**Arsenic-doped crystals: distance to the site's neighbours, substitution energy and change in volume per atom**

For 6 arsenic-doped crystals, distance to the site's neighbours, substitution energy and change in volume per atom were calculated with PBEsol using Quantum ESPRESSO. The results are given below.

| crystal | crystal structure | defect | mean distance to neighbours (Å) | substitution energy (eV) | change in volume (%) |
|---|---|---|---|---|---|
| Hg3Te2Se | I-4m2 | As-doped, cell of 30 atoms | 2.5788 | 0.932 | -0.591 |
| AlRu | CsCl type | As-doped, cell of 32 atoms | 2.5295 | 0.370 | 0.020 |
| NiSi2 | fluorite | As-doped, cell of 24 atoms | 2.4052 | 0.874 | 1.788 |
| Si2Ge | P3m1 | As-doped, cell of 24 atoms | 2.4415 | 0.455 | 0.203 |
| Ge | diamond | As-doped, cell of 32 atoms | 2.5113 | 0.608 | 1.038 |
| BeCo | CsCl type | As-doped, cell of 32 atoms | 2.2833 | -0.344 | 2.413 |

In general, where the distance to the site's neighbours is larger, the change in volume per atom is smaller. The tendency does not hold for As-doped Ge compared with As-doped Si2Ge. Although the distance to the site's neighbours of As-doped Ge is larger (2.5113 Å against 2.4415 Å), its change in volume per atom, 1.038 %, is larger than the 0.203 % of As-doped Si2Ge. Of all entries, As-doped Hg3Te2Se has the largest distance to the site's neighbours, 2.5788 Å, and As-doped BeCo the smallest, 2.2833 Å.

All defects are treated as neutral, with energies given for exchange of atoms with the pure elements.